## Calculated minimum direct gap and electron affinity for films with (110) faces

The table lists the minimum direct gap and electron affinity of 11 films with (110) faces, calculated with LDA in Quantum ESPRESSO. All structures were relaxed with PBE before these calculations.

| crystal | crystal structure | film | minimum direct gap (eV) | electron affinity (eV) |
|---|---|---|---|---|
| InN(110) | zinc blende | 5.4 Å | 0.7 | 4.960 |
| Cd2SeS(110) | – | 9 Å, S at the surface | 1.2 | 4.900 |
| In2SbAs(110) | – | 9 Å, Sb at the surface | 0.4 | 4.247 |
| Al3PN2(110) | Cmc2_1 | 10.1 Å | 2.4 | 3.748 |
| TaAlO4(110) | C2/m | 7.2 Å | 3.9 | 3.631 |
| SiC(110) | zinc blende | 15.5 Å, H-capped | 1.7 | 3.581 |
| Sc2Si2O7(110) | C2/m | 10.3 Å | 4.1 | 3.523 |
| HfC(110) | zinc blende | 7.1 Å | 0.3 | 3.370 |
| MgO(110) | rock salt | 7.5 Å | 1.9 | 3.108 |
| YScN2(110) | P4/mmm | 4.7 Å | 0.3 | 2.885 |
| LaH3(110) | Fm-3m | 11.8 Å | 0.7 | 2.220 |

- LaH3(110) shows the smallest electron affinity, 2.220 eV, and InN(110) the largest, 4.960 eV.
- Across these crystals, the minimum direct gap does not follow the electron affinity in any clear way.
- The electron affinity barely separates SiC(110) (3.581 eV) from Sc2Si2O7(110) (3.523 eV), while the minimum direct gap does: 1.7 eV against 4.1 eV.